The table below lists the change in volume per atom, substitution energy, distance to the site's neighbours and maximum gap near the Fermi level of 10 point defects in crystals that contain selenium, calculated with r2SCAN+rVV10 in VASP.

| crystal | crystal structure | defect | change in volume (%) | substitution energy (eV) | mean distance to neighbours (Å) | max. gap near the Fermi level (eV) |
|---|---|---|---|---|---|---|
| InSe | R3m | Re-doped, cell of 28 atoms | -1.156 | 4.162 | 2.458 | 0.61 |
| GeSe | Pnma | C-doped, cell of 32 atoms | -1.105 | 3.903 | 1.947 | 0.88 |
| SnSe2 | CdI2 type | Si-doped, cell of 27 atoms | -1.769 | 2.589 | 2.519 | 0.80 |
| Ge7SnSe8 | Cm | Cl-doped, cell of 32 atoms | -0.927 | 0.301 | 2.857 | 0.92 |
| Ge2Sn2Te3Se | Pm | In-doped, cell of 32 atoms | -0.874 | 0.272 | 3.285 | 0.39 |
| GeBi4Se7 | P-3m1 | Pb-doped, cell of 36 atoms | -0.892 | 0.271 | 3.022 | 0.40 |
| W2Te2SeS | P3m1 | Cl-doped, cell of 24 atoms | -1.679 | 0.122 | 2.490 | 0.32 |
| HgSe | P3_221 | Sn-doped, cell of 24 atoms | -0.476 | 0.007 | 2.873 | 0.38 |
| PbSe | rock salt | S-doped, cell of 32 atoms | -0.583 | -0.045 | 3.015 | 0.53 |
| SnSeS | P3m1 | Al-doped, cell of 24 atoms | -4.382 | -0.490 | 2.486 | 0.72 |

On the whole, the distance to the site's neighbours tends to rise with the change in volume per atom. C-doped GeSe and Si-doped SnSe2 go against this tendency. C-doped GeSe has the larger change in volume per atom (-1.105 % against -1.769 %), yet its distance to the site's neighbours is smaller (1.947 Å against 2.519 Å). The distance to the site's neighbours ranges from 1.947 Å for C-doped GeSe to 3.285 Å for In-doped Ge2Sn2Te3Se. The energies below are for neutral defects, taking the pure elements as the source and sink of the exchanged atoms.